# Table of minimum direct gaps: crystals that contain silicon

The table gives minimum direct gaps for 13 crystals that contain silicon, calculated with r2SCAN+rVV10 in VASP. The structures used here had been relaxed with PBE. The mean atomic mass is not a calculated result but follows from the formula. Not all of these crystals are necessarily possible to make, which these calculations cannot show, and some exist only on paper.

| crystal | structure | minimum direct gap (eV) | mean atomic mass (u) |
|---|---|---|---|
| SiO2 | P4_12_12 | 5.999 | 20 |
| Si3N4 | P6_3/m | 5.076 | 20 |
| Si3GeO8 | Cmmm | 4.321 | 24 |
| Mg4SiGe2SnN8 | P1 | 2.917 | 31 |
| ZrHfSiO6 | P3m1 | 2.857 | 44 |
| Mg2SiSnN4 | I-4 | 2.767 | 31 |
| ZrSi5N8 | R-3m | 2.099 | 25 |
| Li4SiGeSe6 | Cm | 2.079 | 50 |
| ZrSiO4 | Cmmm | 1.919 | 31 |
| Hf5SiN8 | R-3m | 1.687 | 74 |
| Hf5SiN8 | F-43m | 1.558 | 74 |
| Li4SiGeTe6 | Cm | 1.234 | 75 |
| CdCu2SiTe4 | I-42m | 0.600 | 97 |

Crystals with a larger minimum direct gap mostly have a lower mean atomic mass. Mg4SiGe2SnN8 and ZrSi5N8 go against this tendency. The minimum direct gap of Mg4SiGe2SnN8 is 2.917 eV and that of ZrSi5N8 is 2.099 eV, but the mean atomic mass of Mg4SiGe2SnN8, 31 u, is higher than that of ZrSi5N8, 25 u. Split by whether they contain oxygen, the crystals give mean minimum direct gaps of 3.774 eV for the 4 that do and 2.224 eV for the others.